Below are the mean nearest-neighbour distance and surface energy of 8 films that contain indium. All values were calculated with PET-OMAD-S using UPET.

| crystal | crystal structure | film | mean nearest-neighbour distance (Å) | surface energy (J/m²) |
|---|---|---|---|---|
| InI(001) | Cmcm | 14.1 Å | 3.1851 | 0.2 |
| YIn3(111) | Cu3Au type | 5.3 Å | 3.0894 | 0.8 |
| InTe(110) | C2/m | 8.3 Å | 2.9098 | 0.2 |
| GaInBi2(11-20) | P3m1 | 4.7 Å | 2.7448 | 0.3 |
| AlIn2As3(100) | I-4m2 | 8.4 Å | 2.5409 | 0.6 |
| InP(110) | zinc blende | 4.2 Å | 2.4890 | 0.6 |
| In2CN(11-20) | R-3m | 8.4 Å | 2.2824 | 1.3 |
| YInN2(110) | P4/mmm | 4.8 Å | 2.2678 | 0.9 |

The largest mean nearest-neighbour distance in the table belongs to InI(001) (3.1851 Å), the smallest to YInN2(110) (2.2678 Å). As a rule, a higher surface energy goes with a smaller mean nearest-neighbour distance in this table, though not in every case. Not every pair follows this. For YIn3(111), the surface energy is higher than for GaInBi2(11-20) (0.8 J/m² against 0.3 J/m²), but the mean nearest-neighbour distance is larger (3.0894 Å against 2.7448 Å).